### Calculated mean nearest-neighbour distance, bulk modulus and Young's modulus for crystals of space group Pm

Below are mean nearest-neighbour distance, bulk modulus and Young's modulus of 16 crystals of space group Pm. All values come from EAM calculations run in LAMMPS.

```
crystal      mean nearest-neighbour distance (Å)  bulk modulus (GPa)  Young's modulus (GPa)
Ag5Au3                                    2.8476                 116                     89
Fe3Co2Ni6Pd                               2.4879                 154                    152
Co3NiCu4                                  2.5015                 142                    168
TaW2Mo3                                   2.7309                 271                    321
Fe2Ni8PdPt                                2.4709                 173                    167
AlNiCu2Ag                                 2.5960                 114                     84
FeNi2Pt                                   2.5234                 193                    155
Co2Ni8PdPt                                2.4726                 185                    180
Fe5Ni4Pt3                                 2.5266                 181                    126
Fe3Co2Ni3                                 2.4973                 149                    140
Ta3W4Mo                                   2.6348                 257                    299
Al2Ni2CuAg5                               2.6943                 117                     97
CoNi5Cu2                                  2.4893                 163                    201
TaW4Mo3                                   2.6295                 262                    303
FeCoNi8PdPt                               2.4726                 179                    174
Fe7Co4Ni3                                 2.5098                 141                    121
```

Knowing the Young's modulus of a crystal here says little about its mean nearest-neighbour distance. The mean nearest-neighbour distance is largest for Ag5Au3 and smallest for Fe2Ni8PdPt, at 2.8476 Å and 2.4709 Å.

Whether every crystal here can actually be made is not settled by calculations of this kind. Some are known only on paper.